### A survey of mean nearest-neighbour distance and band gap in crystals that contain barium

Here we compare 8 crystals that contain barium in terms of their mean nearest-neighbour distance and band gap. The values were computed with PBE, using the unnamed plane-wave code. The mean atomic mass is included for reference. It comes from the formula, not from the calculations.

| crystal | structure | mean atomic mass (u) | mean nearest-neighbour distance (Å) | band gap (eV) |
|---|---|---|---|---|
| BaSrO4 | P4/mmm | 48.2 | 1.8912 | 2.624 |
| BaO2 | I4/mmm | 56.4 | 1.8996 | 2.311 |
| Ba3LiRu2O9 | P6_3/mmc | 51.0 | 2.1347 | 0.000 |
| BaCaHf2O6 | I-42m | 63.0 | 2.2048 | 4.117 |
| BaZrO3 | I4/mcm | 55.3 | 2.2702 | 3.228 |
| BaEuO2 | P4/mmm | 80.3 | 2.6735 | 0.000 |
| Ba2Cd2BiAsF2 | P4mm | 102.7 | 2.7868 | 0.482 |
| Ba3SrAg8As8 | I4/mmm | 98.1 | 2.8219 | 0.000 |

In this set, no crystal exceeds Ba3SrAg8As8 in mean nearest-neighbour distance (2.8219 Å), and none falls below BaSrO4 (1.8912 Å). There is a general tendency for the mean atomic mass to be higher where the mean nearest-neighbour distance is larger. A counterexample is provided by Ba3LiRu2O9 and BaO2. With a mean nearest-neighbour distance of 2.1347 Å, Ba3LiRu2O9 lies above BaO2 at 1.8996 Å, but its mean atomic mass, at 51.0 u, is lower than the 56.4 u found for BaO2.

Newcomers should be aware that PBE usually gives band gaps that are smaller than measured values.